## Crystals of two elements: Fermi velocity and density of states near the Fermi level

We calculated the Fermi velocity and density of states near the Fermi level of 17 crystals of two elements. The method was r2SCAN+SOC, and the program was the unnamed code. The crystal structures were relaxed beforehand with PBEsol. The mean atomic mass in the table comes from the formula alone. No calculation was needed for it.

| crystal | structure | mean Fermi velocity (×10⁵ m/s) | mean atomic mass (u) | DOS within 0.2 eV of the Fermi level (states/eV per atom) |
|---|---|---|---|---|
| LuH2 | fluorite | 7.72 | 59 | 0.18 |
| YB2 | P6/mmm | 6.54 | 37 | 0.28 |
| HfN | rock salt | 11.22 | 96 | 0.29 |
| Na3Sn | I4/mmm | 7.26 | 47 | 0.30 |
| Ga3Au | Fm-3m | 11.19 | 102 | 0.30 |
| Ga3Au | Amm2 | 11.06 | 102 | 0.32 |
| Ga3Au | I4/mmm | 12.87 | 102 | 0.38 |
| InSb | I-4m2 | 12.64 | 118 | 0.39 |
| Ta2C | R-3m | 3.57 | 125 | 0.46 |
| TaGe | I-4m2 | 6.30 | 127 | 0.53 |
| BaSi2 | P6/mmm | 5.71 | 64 | 0.56 |
| YSi2 | P6/mmm | 7.17 | 48 | 0.57 |
| ZrHf | WC type | 3.59 | 135 | 0.75 |
| RuW | R-3m | 5.72 | 142 | 0.86 |
| LuN2 | fluorite | 3.47 | 68 | 1.22 |
| TiW | Cmmm | 4.13 | 116 | 1.25 |
| Ta3V | P2/m | 3.69 | 148 | 1.39 |

Of all crystals listed, Ta3V has the highest density of states near the Fermi level (1.39 states/eV per atom). LuH2 has the lowest density of states near the Fermi level (0.18 states/eV per atom). Crystals with a higher Fermi velocity tend to have a lower density of states near the Fermi level. The trend is not strict. InSb and YB2 run against this trend. InSb has the higher Fermi velocity (12.64 ×10⁵ m/s against 6.54 ×10⁵ m/s). Yet its density of states near the Fermi level is higher, at 0.39 states/eV per atom against 0.28 states/eV per atom.